Crystals of space group P-3m1 and their band gaps

We ran LDA calculations in Quantum ESPRESSO for 10 crystals of space group P-3m1. The table shows the resulting band gaps. We did not relax the structures with the same method. The relaxation was done before, with PBE+D3(BJ). Note the difference: the mean atomic mass is not computed. It is fixed by the formula.

| crystal | mean atomic mass (u) | band gap (eV) |
|---|---|---|
| TaMoSe4 | 98.80 | 0.00 |
| ZrSn4Se10 | 90.38 | 0.15 |
| HfSn4S10 | 64.93 | 0.90 |
| TaSnS4 | 71.32 | 0.00 |
| VSnS4 | 49.65 | 0.00 |
| TaWS4 | 82.17 | 0.00 |
| ZrSn4S10 | 59.11 | 0.77 |
| Mo2TeSe3 | 92.74 | 0.19 |
| ZrHfSe2S2 | 81.96 | 0.00 |
| ZnB2I8 | 100.20 | 0.33 |

Mean atomic mass and band gap seem unrelated in this set of crystals. Neither follows the other in a clear way. 3 crystals in the table contain tantalum. Their mean band gap is 0.00 eV. For the others, the mean is 0.33 eV.